**Gold-doped crystals: distance to the site's neighbours, substitution energy and change in volume per atom**

Below are distance to the site's neighbours, substitution energy and change in volume per atom of 9 gold-doped crystals. All values come from r2SCAN+rVV10 calculations in the unnamed code.

| crystal | crystal structure | defect | mean distance to neighbours (Å) | substitution energy (eV) | change in volume (%) |
|---|---|---|---|---|---|
| Ag | fcc | Au-doped, cell of 27 atoms | 2.89 | -0.24 | 0.046 |
| GeSb2Te3S | R3m | Au-doped, cell of 28 atoms | 2.63 | 0.52 | -0.141 |
| PtSn2 | fluorite | Au-doped, cell of 24 atoms | 2.86 | 1.35 | 1.358 |
| CoSi2 | fluorite | Au-doped, cell of 24 atoms | 2.50 | 1.83 | 3.802 |
| Sb2S3 | Pnma | Au-doped, cell of 40 atoms | 2.51 | 1.87 | 0.150 |
| InCuSe2 | I-42d | Au-doped, cell of 32 atoms | 2.57 | 1.97 | -1.099 |
| CoSi | P2_13 | Au-doped, cell of 32 atoms | 2.61 | 3.10 | 3.072 |
| ZnS | R3m | Au-doped, cell of 30 atoms | 2.44 | 3.13 | 0.791 |
| GeO2 | P4_2/mnm | Au-doped, cell of 24 atoms | 2.02 | 7.15 | 4.694 |

The substitution energy ranges from -0.24 eV for Au-doped Ag to 7.15 eV for Au-doped GeO2. The distance to the site's neighbours and the substitution energy largely run against each other: a larger distance to the site's neighbours usually comes with a lower substitution energy. Au-doped CoSi departs from this. Its distance to the site's neighbours is larger than that of Au-doped CoSi2 (2.61 Å against 2.50 Å), yet its substitution energy is higher (3.10 eV against 1.83 eV).